The numbers below are calculated, not measured. They give minimum optical phonon frequency and maximum zone-centre phonon frequency without LO shift for 12 crystals that contain aluminium, from MACE-MPA-0+D3(BJ) runs in MACE.

```
crystal	min. optical phonon at Γ (cm⁻¹)	max. phonon at Γ, no LO shift (cm⁻¹)
AlGaO3 (C2/m)	123.0	777.80
Al2SbP (P-4m2)	100.3	380.23
Al3AsP2 (Cc)	91.9	426.16
GdAlGa2O6 (Cm)	88.1	802.88
Al4GaInN6 (P3m1)	69.9	813.06
Al4Sb2AsP (Cm)	64.9	414.97
Al4Sb3P (Pmm2)	62.3	386.36
LaAlS3 (R-3c)	32.7	381.68
AlGaSe3 (Pmn2_1)	-56.4	400.45
AlB5P2N4 (Amm2)	-187.8	1397.03
CaZrAl2O6 (R32)	-208.9	791.62
BaAl2SnO6 (R32)	-219.8	739.91
```

There is no clear trend between maximum zone-centre phonon frequency without LO shift and minimum optical phonon frequency in these crystals. BaAl2SnO6 has the lowest minimum optical phonon frequency here, -219.8 cm⁻¹. At the other end is AlGaO3, with 123.0 cm⁻¹. A similar maximum zone-centre phonon frequency without LO shift doesn't mean a similar minimum optical phonon frequency. GdAlGa2O6 has 802.88 cm⁻¹ and CaZrAl2O6 has 791.62 cm⁻¹, yet their minimum optical phonon frequencies are 88.1 cm⁻¹ and -208.9 cm⁻¹. A minus sign in the phonon table marks an imaginary frequency. Where you see one, the structure is not stable as given.